# Calculated minimum direct gaps of crystals of two elements

We calculated the minimum direct gaps of 16 crystals of two elements with LDA, using PySCF, and collected the results in the table below. We took structures that had already been relaxed with r2SCAN+D3(BJ). Unlike the other columns, the mean atomic mass is simply worked out from the formula.

```
crystal           mean atomic mass (u)  minimum direct gap (eV)
HfBr4 (P-43m)                     99.6                      3.7
HgCl (I4/mmm)                    118.0                      2.9
HgCl2 (Cmc2_1)                    90.5                      2.7
BiI3 (R-3)                       147.4                      2.3
SnBr4 (P2_1/c)                    87.7                      2.3
GeBr4 (P-43m)                     78.4                      2.3
WS2 (R3m)                         82.7                      1.9
SnBr4 (P-43m)                     87.7                      1.8
HfS2 (R-3m)                       80.9                      1.8
AsS (C2/c)                        53.5                      1.7
AsS (P2_1/c)                      53.5                      1.7
RuS2 (Pnnm)                       55.1                      1.5
InS (C2/m)                        73.4                      1.5
SnS2 (P6_3mc)                     60.9                      1.4
ZrSe2 (P4_2/nmc)                  83.1                      0.4
HfS2 (Fd-3m)                      80.9                      0.4
```

If we take only the 4 crystals that contain bromine, the mean minimum direct gap is 2.5 eV. For the rest it is 1.7 eV. Crystals with a larger minimum direct gap tend to have a higher mean atomic mass as well, though not in every case. The trend does not hold for AsS (C2/c) and ZrSe2. The minimum direct gap is 1.7 eV for AsS (C2/c) and 0.4 eV for ZrSe2, while the mean atomic mass is 53.5 u for AsS (C2/c), which is lower than the 83.1 u of ZrSe2.